### Crystals of three elements: calculated volume per atom, Young's modulus and bulk modulus

For 9 crystals of three elements we calculated the volume per atom, Young's modulus and bulk modulus with MACE-MPA-0, using MACE 0.3.16, and the results are collected in the table below.

```
crystal    structure  volume per atom (Å³)  Young's modulus (GPa)  bulk modulus (GPa)
Ba3GeTe4       Pm-3m                 40.69                     41                  27
Mn2TeSe         P3m1                 29.65                     37                  39
ZnHgSe2           Cm                 27.13                     45                  47
Ni4Te3Se       P-3m1                 17.98                     72                  99
ScZr3Al12       P4mm                 17.21                    183                 106
Fe6CoNi5      P4/mmm                 11.42                    197                 168
CoNi2Cu3        Pmmm                 11.42                    197                 170
Al4CuPt3          R3                 14.42                    167                 173
Ta2AuPd         Pmmm                 16.88                    185                 215
```

As a rule, though not in every case, the crystals with a larger volume per atom are those with a lower bulk modulus. A counterexample is Ta2AuPd, whose volume per atom (16.88 Å³) is larger than that of Fe6CoNi5 (11.42 Å³) but whose bulk modulus (215 GPa) is higher than the value for Fe6CoNi5 (168 GPa). ScZr3Al12 and Ta2AuPd differ little in volume per atom, at 17.21 Å³ and 16.88 Å³, but clearly in bulk modulus, at 106 GPa and 215 GPa. At one end of the range sits Ta2AuPd, whose bulk modulus is 215 GPa, and at the other end sits Ba3GeTe4, with 27 GPa. The mean bulk modulus is 55 GPa among the 3 crystals that contain tellurium and 146 GPa among those that do not.